### Crystals that contain lithium: calculated density, volume per atom and formation energy

Below we give the density, volume per atom and formation energy for 14 crystals that contain lithium, as calculated with MACE-MPA-0+D3(BJ) in MACE. We derive the mean atomic mass from each formula, independently of the calculations.

```
crystal          structure  density (g/cm³)  volume per atom (Å³)  mean atomic mass (u)  formation energy (eV/atom)
LiTa2AgO6               R3             8.19                11.607                    57                      -2.526
KLiTa2Al2Bi2O12       I4mm             7.41                12.009                    54                      -2.558
KLiBi2O6               R32             6.74                13.787                    56                      -1.332
Li2MgTa2O7          I4/mmm             6.03                11.757                    43                      -2.728
LiAgO               I4/mmm             5.48                13.219                    44                      -1.134
LiIn2AgSe4             I-4             5.16                26.543                    83                      -0.637
LiGaO2              Pna2_1             4.13                10.920                    27                      -2.232
LiNbO3                C2/c             4.06                12.081                    30                      -2.615
LiInP2O6                C2             3.75                12.383                    28                      -2.011
LiAlO2            I4_1/amd             3.50                 7.822                    16                      -2.937
Li2GeO3             Cmc2_1             3.47                10.742                    22                      -2.181
LiScO2            I4_1/amd             3.43                10.147                    21                      -3.237
LiGaCl4               C2/m             2.86                21.169                    36                      -1.541
CaLi4B2O6             Pnnm             2.38                 9.971                    14                      -2.658
```

The volume per atom and the formation energy follow a common trend: where the volume per atom is larger, the formation energy is usually higher too. The trend does not hold for LiNbO3 and Li2GeO3. Although the volume per atom of LiNbO3 is larger (12.081 Å³ against 10.742 Å³), its formation energy is lower (-2.615 eV/atom against -2.181 eV/atom).